The table lists electron affinity, ionisation energy and minimum direct gap for 19 films that contain tellurium, all calculated with PBE in CP2K. All structures come from an earlier relaxation with PBEsol, a different method.

| crystal | crystal structure | film | electron affinity (eV) | ionisation energy (eV) | minimum direct gap (eV) |
|---|---|---|---|---|---|
| K4TeSe(11-20) | R-3m | 8.3 Å | 2.069 | 3.8 | 1.684 |
| Zn2Te3O8(001) | C2/c | 11.5 Å | 2.533 | 5.8 | 3.258 |
| ZnTe(10-10) | wurtzite | 11.1 Å | 3.143 | 4.9 | 1.748 |
| HgCdTe2(11-20) | P3m1 | 4.6 Å | 3.263 | 5.3 | 2.044 |
| Pb5TeS4(110) | I4/m | 13.4 Å | 3.456 | 4.3 | 0.892 |
| ScAlTeC(11-20) | R3m | 7.6 Å | 3.484 | 4.2 | 0.870 |
| Zn5Te3Se2(11-20) | R3m | 8.4 Å | 3.493 | 5.3 | 1.791 |
| Pb6TeSe2S3(100) | C2/m | 12.8 Å | 3.512 | 4.4 | 0.910 |
| GaAgTe2(110) | I-42d | 8.9 Å | 3.575 | 4.8 | 1.365 |
| CdPb3Te4(11-20) | R-3m | 9.0 Å | 3.592 | 4.4 | 0.853 |
| GeSn2Te2S(11-20) | P3m1 | 4.2 Å | 3.696 | 4.7 | 1.116 |
| Cd5HgTe3Se3(010) | Cm | 6.7 Å | 3.966 | 5.3 | 1.306 |
| Sc2TeSeO(11-20) | R3m | 3.7 Å | 4.117 | 5.6 | 1.435 |
| Ge4TeSeS2(010) | Cm | 5.9 Å | 4.258 | 4.9 | 0.878 |
| Hg5Te2Se2S(11-20) | R3m | 8.8 Å | 4.271 | 5.1 | 0.791 |
| GaAuTe2(11-20) | R3m | 8.9 Å | 4.288 | 4.8 | 0.636 |
| LiScTe4(001) | P2_1/c | 13.9 Å | 4.288 | 4.8 | 0.562 |
| VSbTe4(100) | Pmn2_1 | 3.6 Å | 4.323 | 4.9 | 0.608 |
| Sc2TeSe2(100) | I-4m2 | 8.2 Å | 5.076 | 5.4 | 0.296 |

Zn2Te3O8(001) shows the largest minimum direct gap here (3.258 eV), Sc2TeSe2(100) the smallest (0.296 eV). As a rule, a larger electron affinity goes with a smaller minimum direct gap in this table. Sc2TeSeO(11-20) runs against this: its electron affinity is larger than that of ScAlTeC(11-20) (4.117 eV against 3.484 eV), yet its minimum direct gap, 1.435 eV, is larger than the 0.870 eV of ScAlTeC(11-20).